Density of states near the Fermi level and volume per atom of crystals of space group R-3m that contain carbon

For 10 crystals of space group R-3m that contain carbon, the table gives the density of states near the Fermi level and volume per atom, as calculated with r2SCAN in the unnamed code.

| crystal | DOS within 0.2 eV of the Fermi level (states/eV per atom) | volume per atom (Å³) |
|---|---|---|
| Zr3C2 | 0.43 | 15.726 |
| ZrW3C4 | 0.40 | 10.926 |
| W2GeC | 0.54 | 13.465 |
| Ti2CN | 0.32 | 9.795 |
| Ti3C2 | 0.52 | 12.073 |
| Nb5CN4 | 0.40 | 10.870 |
| Hf3C2 | 0.47 | 14.901 |
| Nb5Al2C3 | 0.29 | 13.890 |
| TiTaC2 | 0.28 | 10.646 |
| Fe4C3O | 0.63 | 8.399 |

No clear link between volume per atom and density of states near the Fermi level is visible here.